### Volume per atom, density and formation energy for a set of crystals of space group R3m that contain sulfur

The table below lists the volume per atom, density and formation energy of 10 crystals of space group R3m that contain sulfur, as calculated with PET-OMat-S+D3(BJ) in UPET 0.3.1.

| crystal | volume per atom (Å³) | density (g/cm³) | formation energy (eV/atom) |
|---|---|---|---|
| CdHgTeS | 30.203 | 6.50 | −0.265 |
| BiSbS3 | 24.672 | 5.75 | −0.403 |
| In4TeSe2S | 29.813 | 5.41 | −0.444 |
| CuInS2 | 20.807 | 4.84 | −0.490 |
| Ga4TeSe2S | 24.926 | 4.97 | −0.500 |
| Al4TeSe2S | 24.978 | 3.54 | −0.583 |
| Ga2SeS | 22.893 | 4.54 | −0.630 |
| GaInS2 | 23.679 | 4.36 | −0.630 |
| Zn5TeSe2S2 | 22.418 | 5.01 | −0.648 |
| Y4CdAs4S | 31.520 | 4.21 | −0.886 |

The formation energy is highest for CdHgTeS, at −0.265 eV/atom, and lowest for Y4CdAs4S, at −0.886 eV/atom. A higher formation energy is, for the most part, accompanied by a higher density. One departure concerns Al4TeSe2S and Zn5TeSe2S2. With a formation energy of −0.583 eV/atom, Al4TeSe2S exceeds Zn5TeSe2S2 (−0.648 eV/atom), while its density, at 3.54 g/cm³, is lower than that of Zn5TeSe2S2, at 5.01 g/cm³. The series Al4TeSe2S −0.583 eV/atom, Ga4TeSe2S −0.500 eV/atom, In4TeSe2S −0.444 eV/atom, in which one element descends its group, shows a formation energy that increases throughout.